The minimum optical phonon frequency, lattice parameter a and maximum zone-centre phonon frequency without LO shift of 9 crystals of space group P4/nmm that contain lead are given in the table. All of them were obtained from calculations with PET-OMAD-S in UPET.

```
crystal   min. optical phonon at Γ (cm⁻¹)   a (Å)  max. phonon at Γ, no LO shift (cm⁻¹)
TiPbN2                              11.59  3.8543                                   673
PbClF                               45.32  4.0707                                   281
PbSnS2                             -39.88  4.1181                                   202
PbBrF                               42.20  4.1486                                   254
PbIF                                38.19  4.1590                                   253
SnPbTe2                             15.34  4.5018                                   102
CaZn2Pb2                           -40.10  4.6394                                   190
LaAgPb2                             25.07  4.6610                                   125
KPbSb                               51.70  5.4022                                   107
```

The lattice parameter a ranges from 3.8543 Å for TiPbN2 up to 5.4022 Å for KPbSb. As a rough guide, the crystals whose lattice parameter a is larger are mostly the ones whose maximum zone-centre phonon frequency without LO shift is lower.

Compare LaAgPb2 with SnPbTe2: the lattice parameter a is 4.6610 Å for LaAgPb2 and 4.5018 Å for SnPbTe2, so LaAgPb2 has the larger lattice parameter a. Even so, its maximum zone-centre phonon frequency without LO shift of 125 cm⁻¹ is higher than the 102 cm⁻¹ of SnPbTe2. Look at PbClF 4.0707 Å, PbBrF 4.1486 Å, PbIF 4.1590 Å, where just one element goes down the periodic table within its group. The lattice parameter a increases throughout. When you read the phonon frequencies below, look out for negative values. They stand for imaginary frequencies, and they tell us that the structure is not stable as it is.